We report the minimum direct gap and effective hole mass of 15 crystals that contain lead. Each value was calculated with PBEsol+U, as implemented in SIESTA. All structures used here were relaxed beforehand with PBEsol.

<table>
<tr><th>crystal</th><th>structure</th><th>minimum direct gap (eV)</th><th>hole mass (mₑ)</th></tr>
<tr><td>ZrHfPb2O6</td><td>I4mm</td><td>2.5</td><td>0.562</td></tr>
<tr><td>TiSnPb2O6</td><td>P4mm</td><td>2.2</td><td>0.664</td></tr>
<tr><td>ZrTiPb2O6</td><td>P4/mmm</td><td>2.2</td><td>0.431</td></tr>
<tr><td>Y2TiPbO6</td><td>R32</td><td>1.7</td><td>3.759</td></tr>
<tr><td>HfTiPb2O6</td><td>I4mm</td><td>2.6</td><td>0.497</td></tr>
<tr><td>ZrTiPb2O6</td><td>Imm2</td><td>2.7</td><td>0.504</td></tr>
<tr><td>TiSnPb2O6</td><td>R3m</td><td>2.6</td><td>0.759</td></tr>
<tr><td>HfTiPb2O6</td><td>R3m</td><td>2.8</td><td>0.633</td></tr>
<tr><td>TiSnPb2O6</td><td>Pmm2</td><td>2.0</td><td>0.573</td></tr>
<tr><td>Sr2ZrPbO6</td><td>Amm2</td><td>1.2</td><td>1.276</td></tr>
<tr><td>HfTiPb2O6</td><td>Imm2</td><td>2.7</td><td>0.495</td></tr>
<tr><td>TiSnPb2O6</td><td>P4/mmm</td><td>2.1</td><td>0.472</td></tr>
<tr><td>TiSnPb2O6</td><td>Imm2</td><td>2.5</td><td>0.634</td></tr>
<tr><td>HfSnPb2O6</td><td>I4mm</td><td>2.6</td><td>0.645</td></tr>
<tr><td>HfTiPb2O6</td><td>P4/mmm</td><td>2.1</td><td>0.429</td></tr>
</table>

- No systematic trend connects the minimum direct gap with the effective hole mass in the table.
- The largest minimum direct gap in the set belongs to HfTiPb2O6 (R3m), at 2.8 eV, while Sr2ZrPbO6 has the smallest minimum direct gap, at 1.2 eV.
- For the 6 crystals that contain hafnium, the mean minimum direct gap is 2.5 eV. The remaining crystals average 2.1 eV.